Reading a table of crystals that contain chlorine: mean nearest-neighbour distance, elastic constant C13 and elastic constant C44

For this exercise we take 15 crystals that contain chlorine and tabulate their mean nearest-neighbour distance, elastic constant C13 and elastic constant C44. Every value was calculated with PET-MAD-S 1.6, using UPET.

| crystal | structure | mean nearest-neighbour distance (Å) | C13 (GPa) | C44 (GPa) |
|---|---|---|---|---|
| La2Br3Cl3 | P-6 | 3.0199 | 29 | 24.9 |
| BaSrLi2Cl6 | P4/mmm | 2.5958 | 28 | 21.3 |
| Zn2SnPCl3 | P4/mmm | 2.6336 | 24 | 20.5 |
| Mg2SnPCl3 | P4/mmm | 2.7073 | 22 | 19.4 |
| Sr2ClF3 | R3m | 2.5078 | 28 | 15.5 |
| K4BrCl3 | R-3m | 3.1669 | 13 | 15.3 |
| Y2PCl3 | P4/mmm | 2.6858 | 4 | 13.2 |
| Na2ClF | P4/mmm | 2.6004 | 13 | 13.2 |
| Na2NCl | P-6m2 | 2.3407 | 4 | 9.8 |
| BaSrCl4 | P4/mmm | 3.0724 | 21 | 9.4 |
| LiCuBrCl | P3m1 | 2.3798 | 26 | 7.7 |
| CsSrBrCl2 | P4/mmm | 3.0981 | 5 | 5.9 |
| CsSnICl2 | P4/mmm | 3.0846 | 5 | 4.3 |
| NaSr2SiCl | P4mm | 2.9628 | 2 | 3.5 |
| NaInICl | P4/mmm | 3.1038 | 10 | 3.4 |

No crystal in the table exceeds the elastic constant C44 of La2Br3Cl3, which is 24.9 GPa, and none falls below that of NaInICl, which is 3.4 GPa. The elastic constant C13 and the elastic constant C44 broadly rise together: the crystals with a higher elastic constant C13 are, for the most part, those with a higher elastic constant C44. This does not hold for every pair. Although the elastic constant C13 of LiCuBrCl (26 GPa) is higher than that of K4BrCl3 (13 GPa), the elastic constant C44 of LiCuBrCl is lower: 7.7 GPa against 15.3 GPa.